### A survey of lattice parameter c and transverse speed of sound in crystals of space group I4_1md that contain oxygen

All entries in the table below, the lattice parameter c and transverse speed of sound of 10 crystals of space group I4_1md that contain oxygen, are results of calculations with PBEsol performed in the unnamed plane-wave code.

| crystal | c (Å) | transverse speed of sound (km/s) |
|---|---|---|
| VSiO4 | 5.7306 | 5.70 |
| NbVO4 | 5.8874 | 4.42 |
| AlIrO4 | 5.9687 | 3.88 |
| SnSiO4 | 5.9055 | 3.87 |
| HfTiO4 | 6.1518 | 3.82 |
| MoSnO4 | 6.4200 | 3.71 |
| GaIrO4 | 6.1533 | 3.36 |
| IrRuO4 | 6.2537 | 3.30 |
| IrWO4 | 6.2543 | 2.69 |
| InIrO4 | 6.5248 | 2.58 |

The transverse speed of sound spans a range from 2.58 km/s for InIrO4 to 5.70 km/s for VSiO4. On the whole, the transverse speed of sound is lower in crystals whose lattice parameter c is larger, although not in every case. The tendency breaks down for MoSnO4 and IrRuO4: MoSnO4 has the larger lattice parameter c of the two (6.4200 Å against 6.2537 Å), yet its transverse speed of sound (3.71 km/s) is higher than that of IrRuO4 (3.30 km/s).